In the table below are the formation energy, Debye temperature, volume per atom and bulk modulus of 12 crystals that contain arsenic. These values were not taken from elsewhere but calculated by us with PET-OMat-S in UPET 0.3.1.

| crystal | structure | formation energy (eV/atom) | elastic Debye temperature (K) | volume per atom (Å³) | bulk modulus (GPa) |
|---|---|---|---|---|---|
| InBAsP | Ima2 | 0.129 | 361.6 | 19.40 | 82.63 |
| GaIn3As2N2 | Pm | 0.011 | 280.8 | 20.72 | 75.64 |
| SnAs | rock salt | -0.053 | 275.9 | 24.35 | 65.71 |
| AlIn2AsN4 | Pm | -0.097 | 369.7 | 14.58 | 108.75 |
| Ga4In2As3N3 | Cm | -0.099 | 335.3 | 18.59 | 82.49 |
| In4SbAsP2 | Pm | -0.164 | 240.4 | 29.68 | 47.06 |
| Rb5Cd2As3 | I4/mmm | -0.174 | 159.7 | 34.81 | 18.37 |
| In2CdSnAs4 | I-42m | -0.178 | 221.7 | 29.64 | 46.02 |
| Al4Sb3As | P-43m | -0.210 | 298.4 | 28.47 | 51.67 |
| Ga4SbAsP2 | Amm2 | -0.277 | 327.6 | 23.78 | 59.32 |
| Ga7As5P2 | R3m | -0.349 | 337.8 | 22.95 | 63.50 |
| Al4CdAs4S | R3m | -0.525 | 345.6 | 23.96 | 63.49 |

Among these crystals, AlIn2AsN4 has the highest Debye temperature, at 369.7 K, while Rb5Cd2As3 has the lowest, at 159.7 K. There is a general tendency for the Debye temperature to be lower where the volume per atom is larger, even if not every crystal follows it. This tendency does not hold everywhere. Al4CdAs4S has a larger volume per atom than GaIn3As2N2 (23.96 Å³ against 20.72 Å³), yet its Debye temperature of 345.6 K is higher than the 280.8 K of GaIn3As2N2. The 3 crystals that contain cadmium have a mean Debye temperature of 242.3 K, against 314.2 K for the remaining ones.